Films with (110) faces: electron affinity, ionisation energy and band gap

Here are electron affinity, ionisation energy and band gap for 8 films with (110) faces. None of these are measured. They were calculated with MS2 in VASP 6.6.1. Geometry: relaxed with r2SCAN before the calculations shown here.

| crystal | crystal structure | film | electron affinity (eV) | ionisation energy (eV) | band gap (eV) |
|---|---|---|---|---|---|
| MgO(110) | zinc blende | 11.4 Å | 2.422 | 5.6 | 3.140 |
| Pb2SeS(110) | P4/mmm | 9.0 Å | 3.623 | 4.5 | 0.861 |
| CdSe(110) | zinc blende | 4.4 Å | 3.726 | 5.9 | 2.136 |
| YAsO4(110) | I4_1/amd | 10.0 Å | 3.756 | 7.8 | 4.012 |
| InSb(110) | zinc blende | 6.9 Å | 4.476 | 4.7 | 0.238 |
| HgTe(110) | zinc blende | 13.8 Å | 4.536 | 5.0 | 0.423 |
| SnS2(110) | I-42d | 7.8 Å | 4.684 | 6.7 | 2.058 |
| InN(110) | zinc blende | 10.6 Å | 4.790 | 5.2 | 0.448 |

YAsO4(110) has the highest ionisation energy, at 7.8 eV. Pb2SeS(110) has the lowest, at 4.5 eV. Compare band gap and ionisation energy. In most cases, the crystal with the larger band gap also has the higher ionisation energy.

The tendency does not hold for MgO(110) and SnS2(110). The band gap is 3.140 eV for MgO(110) and 2.058 eV for SnS2(110). The ionisation energy is 5.6 eV for MgO(110) and 6.7 eV for SnS2(110), so lower for MgO(110). The same happens with Pb2SeS(110) and HgTe(110). Here Pb2SeS(110) has a larger band gap of 0.861 eV, while HgTe(110) has 0.423 eV. Still, the ionisation energy of Pb2SeS(110) is lower: 4.5 eV, compared with 5.0 eV for HgTe(110).